### Selected crystals of space group P4/mmm and their calculated volume per atom and density

This table gives calculated values of the volume per atom and density for 9 crystals of space group P4/mmm. The calculations used PBE and were carried out in the unnamed code. Unlike the other quantities, the mean atomic mass is determined by the formula alone and was not calculated.

```
crystal  mean atomic mass (u)  volume per atom (Å³)  density (g/cm³)
Al2BN3                   17.8                 11.60             2.55
Cs2Ti                   104.6                 59.18             2.93
ScBSbP3                  45.1                 22.12             3.38
Ge2SbO3                  52.5                 16.00             5.45
Zn                       65.4                 18.18             5.97
Cd4Se                   105.7                 28.57             6.14
CdSe                     95.7                 24.37             6.52
HfBiBr2                 136.8                 26.61             8.54
TaW2Ge3                 127.8                 22.25             9.53
```

Among the crystals in the table, Cs2Ti has the largest volume per atom, at 59.18 Å³, and Al2BN3 has the smallest volume per atom, at 11.60 Å³. Crystals with a higher mean atomic mass generally have a larger volume per atom as well, although the relation is not strict. HfBiBr2 and Cs2Ti do not follow the tendency. The mean atomic mass is 136.8 u for HfBiBr2 and 104.6 u for Cs2Ti, so higher for HfBiBr2, while the volume per atom of HfBiBr2 (26.61 Å³) is smaller than that of Cs2Ti (59.18 Å³).